This brief covers 6 crystals of the CdI2 type. The lattice parameter c, minimum optical phonon frequency, mean nearest-neighbour distance and formation energy in the table come from my r2SCAN+rVV10 calculations in VASP 6.6.1.

| crystal | c (Å) | min. optical phonon at Γ (cm⁻¹) | mean nearest-neighbour distance (Å) | formation energy (eV/atom) |
|---|---|---|---|---|
| PdTe2 | 5.182 | 72.5 | 2.715 | -0.3521 |
| HfSe2 | 6.210 | 105.1 | 2.666 | -1.5564 |
| SnSe2 | 6.232 | 123.3 | 2.713 | -0.4390 |
| ZrS2 | 5.855 | 163.7 | 2.566 | -1.8639 |
| SnS2 | 5.965 | 210.7 | 2.570 | -0.5980 |
| PtO2 | 4.014 | 521.8 | 2.035 | -0.6221 |

Where the formation energy is higher, the mean nearest-neighbour distance is usually larger too. Compare SnS2 with HfSe2: SnS2 has the higher formation energy (-0.5980 eV/atom versus -1.5564 eV/atom), but a mean nearest-neighbour distance (2.570 Å) that is smaller than that of HfSe2 (2.666 Å). PdTe2 has the highest formation energy here (-0.3521 eV/atom), while ZrS2 has the lowest (-1.8639 eV/atom).